# Calculated densities of states near the Fermi level for crystals of space group P3m1

17 crystals of space group P3m1. Columns: densities of states near the Fermi level. Values calculated with PBEsol, run in Quantum ESPRESSO. Mean atomic mass: taken from the formula, not computed.

\begin{tabular}{lrr}
\hline
crystal & mean atomic mass (u) & DOS within 0.2 eV of the Fermi level (states/eV per atom) \\
\hline
FeCuSbAs & 79.02 & 0.68 \\
CoNiMoSi6 & 42.45 & 0.31 \\
TiAlN2 & 25.72 & 0.57 \\
InCoNi & 77.48 & 1.03 \\
NiPd2IrSi2 & 86.65 & 0.38 \\
Nb3RuN4 & 54.48 & 0.43 \\
GePb & 139.91 & 0.41 \\
In2CuAu & 122.54 & 0.40 \\
TiAl3Cu & 38.47 & 0.60 \\
VGaC2 & 36.17 & 0.28 \\
TiCr3Al2C2 & 35.23 & 0.59 \\
W3MoN4 & 87.94 & 0.63 \\
AlBSb2 & 70.33 & 0.11 \\
PbC5 & 44.54 & 0.18 \\
SiPbBi2 & 163.31 & 0.28 \\
TiMoN2 & 42.96 & 0.41 \\
La2YTiO6 & 51.06 & 0.24 \\
\hline
\end{tabular}

Mean atomic mass and density of states near the Fermi level show no consistent trend here. Range of density of states near the Fermi level: from 0.11 states/eV per atom for AlBSb2 to 1.03 states/eV per atom for InCoNi.